**Net spin moment per atom and layer spacing across sheets that contain tellurium**

We collect here the net spin moment per atom and layer spacing of 11 sheets that contain tellurium. PBE+D3(BJ) calculations in GPAW 26.7.0 provide every value.

```json
[
  {"crystal": "FeTe", "form": "4 layers", "net moment per atom (μB)": 0.995, "layer spacing (Å)": 6.29},
  {"crystal": "MnBi2Te4", "form": "parallel, Te over a deeper Te", "net moment per atom (μB)": 0.714, "layer spacing (Å)": 13.47},
  {"crystal": "Cr2SiGeTe6", "form": "2 layers", "net moment per atom (μB)": 0.600, "layer spacing (Å)": 6.68},
  {"crystal": "CrSiTe3", "form": "2 layers", "net moment per atom (μB)": 0.600, "layer spacing (Å)": 6.68},
  {"crystal": "CrGeTe3", "form": "2 layers", "net moment per atom (μB)": 0.600, "layer spacing (Å)": 6.66},
  {"crystal": "CrMoGe2Te6", "form": "2 layers", "net moment per atom (μB)": 0.557, "layer spacing (Å)": 6.51},
  {"crystal": "VTeSe", "form": "parallel, Se over Te", "net moment per atom (μB)": 0.307, "layer spacing (Å)": 7.00},
  {"crystal": "VTe2", "form": "3 layers", "net moment per atom (μB)": 0.227, "layer spacing (Å)": 6.44},
  {"crystal": "CeTe3", "form": "2 layers", "net moment per atom (μB)": 0.182, "layer spacing (Å)": 12.51},
  {"crystal": "VAlTe2Se2", "form": "2 layers", "net moment per atom (μB)": 0.142, "layer spacing (Å)": 6.34},
  {"crystal": "ScVTe10", "form": "2 layers", "net moment per atom (μB)": 0.066, "layer spacing (Å)": 7.16}
]
```

The net spin moment per atom varies from crystal to crystal without any evident link to the layer spacing. Of the crystals in the table, 4 contain vanadium. Their mean net spin moment per atom is 0.185 μB, against 0.607 μB for the remainder. FeTe and VAlTe2Se2 have nearly the same layer spacing, 6.29 Å and 6.34 Å, but their net spin moment per atom differs clearly: 0.995 μB against 0.142 μB. The net spin moment per atom ranges from 0.066 μB for ScVTe10 to 0.995 μB for FeTe.